# Mean nearest-neighbour distances computed for a set of crystals that contain germanium

The mean nearest-neighbour distances given here for 20 crystals that contain germanium are results of optB88-vdW calculations run in VASP. The mean atomic mass column is derived from the formula, not from the calculations.

| crystal | mean atomic mass (u) | mean nearest-neighbour distance (Å) |
|---|---|---|
| GeO2 (P4_12_12) | 34.88 | 1.792 |
| Ge2Bi2O7 (Fd-3m) | 61.38 | 2.038 |
| Ge3C (P-4m2) | 57.48 | 2.207 |
| Cu2HgGeS4 (I-42m) | 66.07 | 2.334 |
| SiGe (P3m1) | 50.36 | 2.406 |
| SiGe (wurtzite) | 50.36 | 2.417 |
| GeSe2 (Ibam) | 76.86 | 2.422 |
| NiPd2PtGe4 (Pm) | 94.64 | 2.475 |
| PtGe (wurtzite) | 133.86 | 2.496 |
| PdIrGe2 (Pmc2_1) | 110.97 | 2.501 |
| TaGe (P6_3/mmc) | 126.79 | 2.562 |
| Ti2PdPtGe2 (P-4m2) | 90.42 | 2.582 |
| VW2Si3Ge3 (I4mm) | 80.09 | 2.618 |
| ZrTaSiGe (Pmmm) | 93.22 | 2.675 |
| GeSn (wurtzite) | 95.67 | 2.679 |
| SrZnCuGe2 (I-4m2) | 72.36 | 2.702 |
| SrCuAuGe2 (I-4m2) | 98.68 | 2.731 |
| GeSb2Te2Se2 (Pmm2) | 104.18 | 2.769 |
| GeBi2Te4 (R3m) | 143.00 | 3.052 |
| GeBiSbTe4 (I-4m2) | 130.54 | 3.052 |

Most crystals with a larger mean nearest-neighbour distance also show a higher mean atomic mass. Compared with PtGe, SrZnCuGe2 goes against the tendency. Its mean nearest-neighbour distance is larger (2.702 Å against 2.496 Å), but its mean atomic mass is lower (72.36 u against 133.86 u).